Calculated band gaps of crystals of three elements

The following values are calculated, not measured: band gaps for 13 crystals of three elements, obtained with revPBE in SIESTA. Structural relaxation was carried out separately, with PBE+D3(BJ), prior to these calculations. Unlike the other columns, the mean atomic mass is taken from the formula rather than from any calculation.

| crystal | structure | band gap (eV) | mean atomic mass (u) |
|---|---|---|---|
| Fe2TeSe | P4/nmm | 0.0 | 80 |
| GePbI6 | P312 | 0.0 | 130 |
| TaSnTe4 | P2/m | 0.0 | 135 |
| MoSnS4 | Cm | 0.0 | 57 |
| W3MoO8 | P-6m2 | 0.3 | 65 |
| MoTeS | R3m | 0.3 | 85 |
| WMoO4 | P-6m2 | 0.4 | 57 |
| WMo3O8 | P-6m2 | 0.5 | 50 |
| InB5N6 | Amm2 | 0.6 | 21 |
| W3TeS5 | Cm | 0.9 | 93 |
| ScB5N6 | Amm2 | 1.1 | 15 |
| AlB5N6 | Amm2 | 2.6 | 14 |
| ScAlCl6 | R3 | 3.7 | 36 |

Crystals with a higher mean atomic mass tend to have a smaller band gap, although the trend is not strict. One departure from the trend: W3TeS5 has a higher mean atomic mass than MoSnS4 (93 u versus 57 u), while its band gap is larger (0.9 eV versus 0.0 eV).